Results for crystals that contain nitrogen: shear modulus, longitudinal speed of sound and bulk modulus

Each row gives the calculated shear modulus, longitudinal speed of sound and bulk modulus for one of 10 crystals that contain nitrogen. The calculations used r2SCAN, run in the unnamed code.

| crystal | shear modulus (GPa) | longitudinal speed of sound (km/s) | bulk modulus (GPa) |
|---|---|---|---|
| W2P3N (Cm) | 99 | 6.0 | 195.9 |
| Th2BrN2Cl (P4mm) | 39 | 3.8 | 63.9 |
| MgGeN2 (P3m1) | 79 | 7.6 | 144.2 |
| Ta2MoCN2 (Amm2) | 189 | 6.9 | 321.2 |
| Ta3Mo3CN5 (P2) | 231 | 7.4 | 359.7 |
| Sc3AlN4 (Pm) | 71 | 8.6 | 168.0 |
| Zr2HfC2N (P3m1) | 187 | 7.5 | 244.5 |
| Y3MgN (Pm-3m) | 51 | 5.7 | 75.2 |
| MoN (WC type) | 179 | 8.2 | 370.1 |
| HfVN2 (Pmmn) | 157 | 6.9 | 291.8 |

- The shear modulus ranges from 39 GPa for Th2BrN2Cl to 231 GPa for Ta3Mo3CN5.
- Where the shear modulus is higher, the bulk modulus is mostly higher too.
- Compare Ta2MoCN2 and MoN. The shear modulus is higher for Ta2MoCN2 (189 GPa) than for MoN (179 GPa), while the bulk modulus is lower for Ta2MoCN2 (321.2 GPa) than for MoN (370.1 GPa).
- Averaged over the 3 crystals that contain carbon, the shear modulus is 202 GPa. The remaining crystals average 96 GPa.

Calculations of this kind do not show whether all of these crystals can be made. Some exist only on paper.